# Computed distance to the site's neighbours and substitution energy, antimony-doped crystals that contain selenium

The table lists the distance to the site's neighbours and substitution energy of 13 antimony-doped crystals that contain selenium, calculated with SevenNet-l3i5+D3(BJ) in SevenNet 0.13.0.

```
crystal	crystal structure	defect	mean distance to neighbours (Å)	substitution energy (eV)
Se	P3_221	Sb-doped, cell of 27 atoms	2.6931	-0.35
FeSe2	Pnnm	Sb-doped, cell of 24 atoms	2.5143	0.42
Sn2Se3S	P3m1	Sb-doped, cell of 24 atoms	2.7333	0.61
SnSe2	CdI2 type	Sb-doped, cell of 27 atoms	2.7536	0.62
HfSnSe4	P-3m1	Sb-doped, cell of 24 atoms	2.7362	0.65
ZrHfSnSe6	P3m1	Sb-doped, cell of 36 atoms	2.8994	1.08
Cd2TeSe	P3m1	Sb-doped, cell of 36 atoms	2.7739	1.17
MoTeSe	P6_3mc	Sb-doped, +1% biaxial strain in the (0001) plane, cell of 24 atoms	2.6948	1.20
In2SeS	–	Sb-doped, sheet, cell of 32 atoms	2.8297	1.30
WMoSe2S2	P-6m2	Sb-doped, cell of 24 atoms	2.7354	1.46
BaGa4Se7	Pc	Sb-doped, cell of 24 atoms	2.6007	1.52
TiSnSe4	P3m1	Sb-doped, cell of 24 atoms	2.8665	1.53
Mo2Se3S	P3m1	Sb-doped, cell of 24 atoms	2.6987	3.44
```

Across this table, substitution energy and distance to the site's neighbours vary without a clear connection. At 2.8994 Å, the distance to the site's neighbours of Sb-doped ZrHfSnSe6 is the largest. At 2.5143 Å, that of Sb-doped FeSe2 is the smallest. The mean distance to the site's neighbours is 2.7978 Å among the 5 crystals that contain tin and 2.6926 Å among the rest. All defects are neutral. Their energies refer to atoms exchanged with the pure elements.